Densities of crystals of two elements, calculated values

For 13 crystals of two elements, the densities given below were calculated at the PBE level using VASP 6.6.1. The mean atomic mass is not a calculated result but follows directly from the chemical formula.

| crystal | structure | density (g/cm³) | mean atomic mass (u) |
|---|---|---|---|
| NaBe3 | Fm-3m | 1.74 | 12.5 |
| Mg4Se | P-3m1 | 2.41 | 35.2 |
| VBe3 | Cu3Au type | 3.40 | 19.5 |
| TlCl5 | P6/mmm | 3.72 | 63.6 |
| Al5Rh | F-43m | 4.11 | 39.6 |
| Ba4Nb | Pm-3m | 4.23 | 128.4 |
| Si5Te | F-43m | 4.24 | 44.7 |
| Mo3Si4 | Pm-3m | 5.49 | 57.2 |
| In3B2 | R-3m | 6.71 | 73.2 |
| La2Os | CdI2 type | 7.61 | 156.0 |
| Al3Os | Cu3Au type | 7.77 | 67.8 |
| NaOs | R-3m | 10.77 | 106.6 |
| Ta3Si2 | P-3m1 | 11.13 | 119.8 |

As a rule, though not without exception, the crystals with a higher density also show a higher mean atomic mass. The tendency does not hold for Al3Os compared with Ba4Nb. Although the density of Al3Os is higher, 7.77 g/cm³ as opposed to 4.23 g/cm³, its mean atomic mass of 67.8 u is lower than the 128.4 u of Ba4Nb. The lower density of Ba4Nb relative to Al3Os arises despite its heavier atoms. The explanation lies wholly in the space each atom occupies: 50.42 Å³ for Ba4Nb and 14.48 Å³ for Al3Os. Si5Te and TlCl5 also do not follow the trend. The density is higher for Si5Te (4.24 g/cm³) than for TlCl5 (3.72 g/cm³), while the mean atomic mass of Si5Te (44.7 u) is lower than that of TlCl5 (63.6 u). Although the atoms of TlCl5 are heavier, it is the less dense of the two. This follows entirely from the volume per atom, which is 28.42 Å³ for TlCl5 against 17.50 Å³ for Si5Te. The highest density in the table belongs to Ta3Si2 (11.13 g/cm³). The lowest belongs to NaBe3 (1.74 g/cm³).

Densities from PBE are usually slightly too low, because the calculated volumes are somewhat larger than those measured.